# Computed mean nearest-neighbour distance and density of states near the Fermi level of selected crystals of two elements

This file covers 9 crystals of two elements. Their mean nearest-neighbour distance and density of states near the Fermi level are results of calculations with MS2 in GPAW, not measured values.

```
crystal,structure,mean nearest-neighbour distance (Å),DOS within 0.2 eV of the Fermi level (states/eV per atom)
MgH2,fluorite,2.042,0.05
LuBi,rock salt,3.061,0.15
CdAg,CsCl type,2.865,0.25
In2Cu,antifluorite,2.698,0.32
CdPd,CsCl type,2.782,0.40
Mg2Sn,antifluorite,2.928,0.06
CrIr,P4/mmm,2.614,0.77
HfC,NiAs type,2.357,0.22
HfAl,Cmcm,2.742,0.54
```

Within the present data, the mean nearest-neighbour distance gives little indication of the density of states near the Fermi level. The mean nearest-neighbour distance ranges from 2.042 Å for MgH2 to 3.061 Å for LuBi.